### Density of states near the Fermi level, maximum shift of a host atom, outward shift of the neighbours and defect formation energy of tellurium vacancies

The table below has 7 tellurium vacancies in it. The columns are density of states near the Fermi level, maximum shift of a host atom, outward shift of the neighbours and defect formation energy. None of it is measured. It all comes from PBEsol runs in VASP.

```
crystal      crystal structure                                                defect  DOS within 0.4 eV of the Fermi level (states/eV per atom)  max. shift of a host atom (Å)  mean outward shift of neighbours (Å)  defect formation energy (eV)
TiBeTeC                    R3m                          Te vacancy, cell of 27 atoms                                                        0.5                            0.4                                 0.127                         0.572
Te                       Pm-3m                          Te vacancy, cell of 31 atoms                                                        0.6                            0.1                                 0.051                         0.419
RuTe2                     Pa-3                          Te vacancy, cell of 23 atoms                                                        0.4                            0.3                                 0.005                         4.052
PdPtTe2Se2                P3m1           Te vacancy (next to 3 Pd), cell of 23 atoms                                                        0.4                            0.1                                 0.035                         1.439
GeSb2Te4                  R-3m  Te vacancy (next to 3 Ge and 3 Te), cell of 27 atoms                                                        0.5                            0.1                                −0.002                         0.999
CdSnTeSe                   R3m                          Te vacancy, cell of 27 atoms                                                        0.2                            0.5                                −0.160                         1.654
Mg3Cu2As2Te             P4/mmm                          Te vacancy, cell of 31 atoms                                                        0.3                            0.4                                −0.235                         1.985
```

For the defect formation energy, the two ends are the Te vacancy in RuTe2 at 4.052 eV and the Te vacancy in Te at 0.419 eV. Now compare the density of states near the Fermi level with the defect formation energy. A higher density of states near the Fermi level mostly comes with a lower defect formation energy. Here's an exception. The density of states near the Fermi level of the Te vacancy in RuTe2, 0.4 states/eV per atom, is higher than the 0.2 states/eV per atom of the Te vacancy in CdSnTeSe. Even so, the defect formation energy of the Te vacancy in RuTe2 is higher: 4.052 eV, where the Te vacancy in CdSnTeSe has 1.654 eV.

The defect energies are for neutral defects. The reference is the pure elements, which the atoms are exchanged with.